The table below lists 6 films that contain ruthenium with their ionisation energy and electron affinity. All of these values come from PBE calculations run in CP2K. The geometry of each crystal comes from an earlier relaxation with PBEsol.

```
crystal        crystal structure    film  ionisation energy (eV)  electron affinity (eV)
RuTe2(010)                  Pnnm  16.0 Å                     4.5                    4.47
PdRuGe2(100)                P2_1   4.8 Å                     4.7                    4.56
GaRu2P(100)                 P2_1   4.7 Å                     4.7                    4.61
CoNiCuRu(100)              I-4m2   3.6 Å                     4.8                    4.74
PdRuSi2(001)                P2_1   4.7 Å                     4.9                    4.76
RuWO4(100)               P-42_1m   9.5 Å                     5.6                    5.57
```

The electron affinity and the ionisation energy mostly go up together here. Where the electron affinity is larger, the ionisation energy is usually higher too. Of all the crystals here, RuWO4(100) has the largest electron affinity, at 5.57 eV, and RuTe2(010) has the smallest, at 4.47 eV.